### Transverse speed of sound, longitudinal speed of sound and volume per atom calculated for crystals that contain thorium

Using the unnamed code, the transverse speed of sound, longitudinal speed of sound and volume per atom were calculated at the r2SCAN level for 9 crystals that contain thorium, and the values are summarised in the following table.

```
crystal            transverse speed of sound (km/s)  longitudinal speed of sound (km/s)  volume per atom (Å³)
ThVB4 (Cmmm)                                    4.8                                7.50                  11.0
ThWB4 (Cmmm)                                    4.2                                6.72                  11.4
ThRu3B2 (P6/mmm)                                3.1                                5.83                  13.5
ThN (rock salt)                                 2.8                                5.10                  17.3
ThAsTe (P4/nmm)                                 2.1                                3.88                  27.7
Th2AsPTe2 (P-4m2)                               2.1                                3.91                  27.1
Th4AsP3 (Im-3m)                                 2.0                                4.01                  23.0
ThAs (CsCl type)                                1.9                                3.78                  24.3
ThRh (Cmcm)                                     1.4                                3.52                  23.2
```

The volume per atom broadly decreases as the longitudinal speed of sound increases across the table. ThAsTe and ThRh depart from this pattern: with 3.88 km/s against 3.52 km/s, ThAsTe has the higher longitudinal speed of sound, yet its volume per atom of 27.7 Å³ is larger than the 23.2 Å³ found for ThRh. Of the crystals in the table, 3 contain boron. Their mean volume per atom is 12.0 Å³, whereas the remaining crystals average 23.8 Å³. The largest volume per atom in the table is that of ThAsTe (27.7 Å³), and the smallest is that of ThVB4 (11.0 Å³).